For 11 crystals that contain niobium I computed the density of states near the Fermi level, mean nearest-neighbour distance and formation energy with LAK in VASP, and the results are collected in the table below. The mean atomic mass does not depend on the calculations at all, as it is fixed by the formula.

| crystal | DOS within 0.2 eV of the Fermi level (states/eV per atom) | mean nearest-neighbour distance (Å) | mean atomic mass (u) | formation energy (eV/atom) |
|---|---|---|---|---|
| TaNbRu2 (I4/mmm) | 1.012 | 2.785 | 119.0 | -0.3290 |
| Ta2NbMo3 (P4/mmm) | 0.768 | 2.829 | 123.8 | -0.1583 |
| TaNbW2 (F-43m) | 0.768 | 2.826 | 160.4 | -0.0190 |
| Nb2W3 (I4/mmm) | 0.523 | 2.795 | 147.5 | -0.0069 |
| NbSi (Cmmm) | 0.473 | 2.609 | 60.5 | -0.2886 |
| Nb5C2N3 (P-6m2) | 0.435 | 2.250 | 53.1 | -0.8806 |
| TaNbSi2 (Pmmm) | 0.427 | 2.606 | 82.5 | -0.2185 |
| Ti2Nb3N5 (I4/mmm) | 0.426 | 2.159 | 44.4 | -1.3710 |
| NbGe2 (P6_222) | 0.405 | 2.701 | 79.4 | -0.2499 |
| Ta5NbSb2 (P-4m2) | 0.334 | 2.747 | 155.1 | -0.1645 |
| HfNb2C3 (P-3m1) | 0.269 | 2.281 | 66.7 | -0.7418 |

There is a general tendency for the mean atomic mass to be higher where the formation energy is higher, with some exceptions. This does not hold for NbGe2 and TaNbRu2: the formation energy of NbGe2 is higher (-0.2499 eV/atom compared with -0.3290 eV/atom), but its mean atomic mass is lower, 79.4 u against 119.0 u. The mean formation energy is -0.1779 eV/atom over the 5 crystals that contain tantalum and -0.5898 eV/atom over the others.